Single layers and their calculated band gap, ionisation energy and electron affinity

For 11 single layers, the band gap, ionisation energy and electron affinity given below were obtained from SCAN calculations performed in VASP 6.6.1. Geometries were taken from a prior relaxation with r2SCAN+D3(BJ).

```
crystal      band gap (eV)  ionisation energy (eV)  electron affinity (eV)
CdMoTeO6              3.53                     8.3                   4.802
MgAl2H8               5.36                     8.2                   2.829
ZnCdBr2Cl2            4.16                     7.6                   3.414
Zr2PtSnS8             1.29                     6.7                   5.422
PbI2                  2.84                     6.7                   3.810
Bi2S3                 1.34                     6.6                   5.277
In2SeS                2.06                     6.4                   4.322
ZnI2                  3.26                     6.3                   3.037
InSe                  1.92                     6.2                   4.280
BiSb3Te2Se4           0.99                     5.8                   4.765
BiSb3Te3Se3           0.65                     5.3                   4.640
```

Crystals with a larger band gap tend to have a higher ionisation energy. ZnI2 and Zr2PtSnS8 depart from this tendency. ZnI2 has the larger band gap (3.26 eV against 1.29 eV), yet its ionisation energy (6.3 eV) is lower than that of Zr2PtSnS8 (6.7 eV). MgAl2H8 has the largest band gap in the table (5.36 eV), and BiSb3Te3Se3 the smallest band gap (0.65 eV). Separating the 3 crystals that contain bismuth from the others gives mean band gap values of 0.99 eV and 3.05 eV, respectively.